The table lists the mean nearest-neighbour distance and formation energy of 6 crystals that contain zirconium. All values were calculated with MACE-MPA-0+D3(BJ) in MACE 0.3.16.

\begin{tabular}{lrr}
\hline
crystal & mean nearest-neighbour distance (Å) & formation energy (eV/atom) \\
\hline
ZrSiO4 (I4\_1/amd) & 1.7219 & -3.3428 \\
Ca2ZrTiO6 (Amm2) & 2.0072 & -3.3284 \\
Zr3HfO8 (C2/c) & 2.0722 & -3.6093 \\
Y2ZrCdO6 (P2\_1/c) & 2.1554 & -3.1203 \\
BaSrZrPdO6 (F-43m) & 2.1936 & -2.5307 \\
ZrTi3S8 (Cmmm) & 2.3821 & -1.3382 \\
\hline
\end{tabular}

The table shows a link between the two properties. A larger mean nearest-neighbour distance mostly comes with a higher formation energy. The tendency fails for Zr3HfO8 and ZrSiO4. Of the two, Zr3HfO8 has the larger mean nearest-neighbour distance, with 2.0722 Å against 1.7219 Å. But the formation energy of Zr3HfO8 is lower: −3.6093 eV/atom against −3.3428 eV/atom. The formation energy ranges from −3.6093 eV/atom for Zr3HfO8 to −1.3382 eV/atom for ZrTi3S8.